The values of volume per atom and maximum zone-centre phonon frequency without LO shift in the table come from SevenNet-0 calculations in SevenNet on 11 crystals of space group R3m.

| crystal | volume per atom (Å³) | max. phonon at Γ, no LO shift (cm⁻¹) |
|---|---|---|
| Cd5Te4Se | 35.1 | 161.7 |
| Ga2In3Sb2As3 | 29.8 | 200.6 |
| GaIn3Sb2P2 | 29.6 | 336.3 |
| Sr2ClF3 | 20.6 | 314.9 |
| Si3Sn2Pb2C3 | 18.8 | 761.7 |
| Lu2GaPt8Sb | 18.4 | 250.1 |
| GaBAs2 | 18.2 | 534.2 |
| SrZr2PbO6 | 15.1 | 788.4 |
| ZrSiC2 | 13.4 | 760.8 |
| Zn2CuGeO4 | 12.5 | 526.1 |
| VCrCN | 8.7 | 634.7 |

At 35.1 Å³, the volume per atom of Cd5Te4Se exceeds that of every other crystal here, and at 8.7 Å³, the volume per atom of VCrCN falls below all the rest. Crystals with a higher maximum zone-centre phonon frequency without LO shift mostly have a smaller volume per atom. An exception is Si3Sn2Pb2C3, whose maximum zone-centre phonon frequency without LO shift of 761.7 cm⁻¹ is higher than that of Zn2CuGeO4 (526.1 cm⁻¹), while its volume per atom, 18.8 Å³, is larger than that of Zn2CuGeO4, 12.5 Å³. Splitting the table, we find a mean volume per atom of 13.6 Å³ for the 3 crystals that contain carbon and of 22.4 Å³ for all others.